### Table of density of states near the Fermi level and volume per atom for crystals that contain lead

This table reports calculated density of states near the Fermi level and volume per atom for 9 crystals that contain lead. The calculations were made with r2SCAN in GPAW. The mean atomic mass is fixed by the formula of each crystal and is therefore not a calculated result.

| crystal | structure | DOS within 0.2 eV of the Fermi level (states/eV per atom) | mean atomic mass (u) | volume per atom (Å³) |
|---|---|---|---|---|
| Al2PbC2 | P-3m1 | 0.215 | 57 | 14.361 |
| Rh3Pb2Se2 | R-3m | 0.452 | 126 | 20.173 |
| ZnCu2PbSe4 | I-42m | 0.269 | 89 | 23.929 |
| SiPb | I-4m2 | 0.441 | 118 | 24.093 |
| CdPbSeS | P4/mmm | 0.114 | 108 | 24.800 |
| CdCu2PbTe4 | I-42m | 0.199 | 120 | 30.982 |
| Ge5SnPb4 | I-4 | 0.095 | 131 | 31.036 |
| SrPb3 | Cu3Au type | 0.345 | 177 | 31.239 |
| GeSnPb4 | P3m1 | 0.192 | 170 | 37.188 |

At 37.188 Å³, the volume per atom of GeSnPb4 is the largest in the set. The smallest volume per atom belongs to Al2PbC2, with 14.361 Å³. A higher mean atomic mass usually goes together with a larger volume per atom in this table. Rh3Pb2Se2 does not fit this tendency: its mean atomic mass is higher than that of CdPbSeS (126 u against 108 u), yet its volume per atom is smaller (20.173 Å³ against 24.800 Å³).